Computed effective electron mass, density and band gap for crystals that contain sodium

We calculated the effective electron mass, density and band gap of 11 crystals that contain sodium. The calculations used PBE and were run in VASP.

```
crystal             electron mass (mₑ)  density (g/cm³)  band gap (eV)
NaZr2BiO6 (P4/mmm)               0.423            5.985          1.848
NaSc2AuO4 (C2/m)                 0.709            5.410          2.384
Na3AuO2 (R-3c)                   0.961            4.929          2.179
NaScSn2O6 (C2/m)                 0.376            4.493          1.909
NaLiMn2O4 (P2/m)                 1.862            4.022          0.636
NaIO4 (I4_1/a)                   0.541            3.943          1.874
Na5Sb5P6H2 (Cm)                  0.438            3.533          0.431
Na2MnZnP2 (P-4m2)                0.476            3.382          0.776
NaCrS2 (C2/m)                    0.666            3.220          1.070
RbNa3F4 (Pm-3m)                  0.557            2.865          4.695
KNa3Se2 (C2/m)                   0.248            2.439          1.489
```

The data give no clear trend between the effective electron mass and the density. Of all crystals in the table, NaLiMn2O4 has the largest effective electron mass and KNa3Se2 the smallest.